**Comparison of crystals of two elements by calculated density of states near the Fermi level and maximum atomic spin moment**

The table reports density of states near the Fermi level and maximum atomic spin moment for 11 crystals of two elements. These values were not measured but calculated, with revPBE in VASP. Prior to these calculations, the structures were relaxed with PBE. The mean atomic mass is not a result of the calculations but follows directly from the chemical formula.

```
crystal,structure,DOS within 0.2 eV of the Fermi level (states/eV per atom),max. spin moment of an atom (μB),mean atomic mass (u)
VO2,rutile,0.505,1.057,27.65
VO2,I4_1/amd,0.664,1.086,27.65
VO2,fluorite,0.675,1.130,27.65
FeSi,P6/mmm,0.692,1.261,41.97
FeNi3,Cu3Au type,0.758,2.920,57.98
FeNi,C2/m,0.931,2.633,57.27
Co3Rh,P-6m2,1.013,1.791,69.93
Fe3Pt,Cu3Au type,1.095,2.746,90.65
Co3Rh,Cmmm,1.316,1.865,69.93
Co3Rh,Cu3Au type,1.316,1.805,69.93
FeSi,rock salt,1.460,1.474,41.97
```

Values of the maximum atomic spin moment range from 1.057 μB for VO2 (rutile) to 2.920 μB for FeNi3. Crystals with a larger maximum atomic spin moment tend to have a higher mean atomic mass as well. An exception to this tendency is provided by FeNi and Co3Rh (P-6m2): FeNi has the larger maximum atomic spin moment of the two (2.633 μB against 1.791 μB), yet its mean atomic mass (57.27 u) is lower than that of Co3Rh (P-6m2) (69.93 u). A further exception is given by FeNi3 and Co3Rh (Cmmm): FeNi3 has the larger maximum atomic spin moment (2.920 μB against 1.865 μB), yet its mean atomic mass of 57.98 u is lower than that of Co3Rh (Cmmm) (69.93 u).